This entry collects formation energy, volume per atom and maximum atomic spin moment for 8 crystals of space group I4/mmm that contain iron. The values come from PBE calculations carried out in VASP.

<table>
<tr><th>crystal</th><th>formation energy (eV/atom)</th><th>volume per atom (Å³)</th><th>max. spin moment of an atom (μB)</th></tr>
<tr><td>MnFeNi2</td><td>0.00</td><td>11.79</td><td>3.2</td></tr>
<tr><td>Fe2NiPt</td><td>−0.17</td><td>12.69</td><td>2.8</td></tr>
<tr><td>YAl4Fe8</td><td>−0.23</td><td>13.69</td><td>2.2</td></tr>
<tr><td>LuV4Al4Fe4</td><td>−0.28</td><td>14.03</td><td>1.5</td></tr>
<tr><td>Ti6Ga16Fe7</td><td>−0.26</td><td>14.69</td><td>1.7</td></tr>
<tr><td>Hf6Ga16Fe7</td><td>−0.29</td><td>15.34</td><td>1.6</td></tr>
<tr><td>Zr6Ga16Fe7</td><td>−0.35</td><td>15.65</td><td>1.8</td></tr>
<tr><td>SmFe2Sb2</td><td>−0.27</td><td>21.72</td><td>5.5</td></tr>
</table>

Where the formation energy is higher, the volume per atom is usually smaller, although the relation is not strict. Compare SmFe2Sb2 and Hf6Ga16Fe7: the formation energy is higher for SmFe2Sb2 (−0.27 eV/atom as opposed to −0.29 eV/atom), yet the volume per atom of SmFe2Sb2 is larger, at 21.72 Å³ against 15.34 Å³.

The volume per atom shows no steady trend through Ti6Ga16Fe7 14.69 Å³, Zr6Ga16Fe7 15.65 Å³, Hf6Ga16Fe7 15.34 Å³, where a single element is exchanged for the next one down the group. In terms of volume per atom, SmFe2Sb2 comes top with 21.72 Å³ and MnFeNi2 bottom with 11.79 Å³.